### Minimum direct gaps in a set of crystals that contain zirconium

We calculated the minimum direct gaps of 9 crystals that contain zirconium with HSE06, using the unnamed plane-wave code, and the results are collected in the table. The structures used here were not relaxed with the same method. They had been relaxed earlier with LDA. The mean atomic mass in the table is taken from the formula rather than from the calculations. Calculations of this kind do not show whether all of these crystals can be made, and some of them exist only on paper.

| crystal | mean atomic mass (u) | minimum direct gap (eV) |
|---|---|---|
| KLaZr2O6 (I-42m) | 46 | 5.45 |
| SrCaZrTiO6 (P-42c) | 36 | 4.45 |
| ZrO2 (P4_2/nmc) | 41 | 5.85 |
| ZrTiO4 (I-4m2) | 34 | 4.16 |
| SrCaZrTiO6 (I-4) | 36 | 4.56 |
| ZrSiC2 (P6_3mc) | 36 | 1.22 |
| ZrTi3O8 (Cmmm) | 30 | 3.74 |
| ZrSiGe2O8 (C2/m) | 33 | 4.37 |
| ZrHfO4 (P-4m2) | 56 | 6.12 |

Of all the crystals listed, ZrHfO4 has the largest minimum direct gap (6.12 eV) and ZrSiC2 the smallest (1.22 eV). The mean atomic mass and the minimum direct gap tend to move together. A higher mean atomic mass usually comes with a larger minimum direct gap, but not in every case. The tendency does not always hold. For ZrSiC2 the mean atomic mass is 36 u, for ZrSiGe2O8 it is 33 u. The minimum direct gap of ZrSiC2 is 1.22 eV, which is smaller than the 4.37 eV of ZrSiGe2O8.